Maximum zone-centre phonon frequency without LO shift, band gap and minimum optical phonon frequency calculated for crystals of three elements

We calculated the maximum zone-centre phonon frequency without LO shift, band gap and minimum optical phonon frequency of 14 crystals of three elements with PBE+D4 in CP2K 2026.2. The results are collected in the table. Only the chemical formula is needed for the mean atomic mass, so it is not a result of the calculations.

| crystal | mean atomic mass (u) | max. phonon at Γ, no LO shift (cm⁻¹) | band gap (eV) | min. optical phonon at Γ (cm⁻¹) |
|---|---|---|---|---|
| Hg2PCl (P3m1) | 117 | 284.7 | 0.0 | 13.80 |
| TlAuP2 (R3m) | 116 | 289.4 | 0.0 | 28.40 |
| InAlSb2 (I-42d) | 96 | 313.2 | 0.6 | 39.63 |
| InTlP2 (R3m) | 95 | 313.3 | 0.0 | 40.67 |
| InAgSe2 (I-42d) | 95 | 206.0 | 0.0 | 17.41 |
| In2TeC (R3m) | 92 | 483.5 | 0.0 | 51.72 |
| ZnHgS2 (P-4m2) | 83 | 298.6 | 0.5 | 41.04 |
| BiSbO4 (P2_1/c) | 66 | 705.1 | 1.3 | 46.61 |
| AlGa2As3 (P3m1) | 65 | 371.9 | 0.7 | -48.24 |
| Al3SbAs2 (I-4m2) | 59 | 372.1 | 1.2 | 68.51 |
| LuGaO3 (Cm) | 59 | 734.5 | 2.5 | 66.41 |
| B2SbAs (P-4m2) | 55 | 676.0 | 0.9 | 156.55 |
| Al3AsP2 (I-4m2) | 36 | 448.3 | 1.5 | 105.21 |
| Al2PN (Pmc2_1) | 25 | 668.4 | 0.6 | 135.32 |

LuGaO3 shows the highest maximum zone-centre phonon frequency without LO shift in the table, 734.5 cm⁻¹, while InAgSe2 shows the lowest, 206.0 cm⁻¹. As a tendency, the maximum zone-centre phonon frequency without LO shift is higher for the crystals with a higher minimum optical phonon frequency. Al3AsP2 does not follow this tendency: its minimum optical phonon frequency is higher than that of BiSbO4 (105.21 cm⁻¹ compared with 46.61 cm⁻¹), yet its maximum zone-centre phonon frequency without LO shift is lower (448.3 cm⁻¹ compared with 705.1 cm⁻¹). The same holds for TlAuP2 relative to AlGa2As3: the minimum optical phonon frequency is higher for TlAuP2 (28.40 cm⁻¹ vs. -48.24 cm⁻¹), whereas the maximum zone-centre phonon frequency without LO shift is lower (289.4 cm⁻¹ vs. 371.9 cm⁻¹).

In the table of phonon frequencies, imaginary modes are listed as negative values. A structure with such a mode is not stable in the form given.